Listed below are 6 films with (11-20) faces that contain antimony with their electron affinity, ionisation energy and band gap, all calculated in SIESTA with PBE+D3. Structural relaxation preceded these calculations and used PBEsol.

| crystal | crystal structure | film | electron affinity (eV) | ionisation energy (eV) | band gap (eV) |
|---|---|---|---|---|---|
| Al4GaSb3P2(11-20) | R3m | 8.3 Å | 4.039 | 4.848 | 0.8 |
| In5BiSb4(11-20) | R3m | 9.3 Å | 3.545 | 4.322 | 0.8 |
| Al3Ga2SbAs4(11-20) | R3m | 6.1 Å | 4.812 | 4.968 | 0.2 |
| GaBSbAs(11-20) | R3m | 3.8 Å | 3.888 | 5.073 | 1.2 |
| AlGa4Sb5(11-20) | R3m | 4.3 Å | 3.558 | 4.699 | 1.1 |
| AlGaInSb3(11-20) | P3m1 | 8.9 Å | 3.749 | 4.530 | 0.8 |

The electron affinity and the ionisation energy mostly rise together across the table. Al4GaSb3P2(11-20) runs against this: its electron affinity is larger than that of GaBSbAs(11-20) (4.039 eV against 3.888 eV), yet its ionisation energy is lower (4.848 eV against 5.073 eV). Of the crystals listed, Al3Ga2SbAs4(11-20) has the largest electron affinity, at 4.812 eV, and In5BiSb4(11-20) the smallest, at 3.545 eV.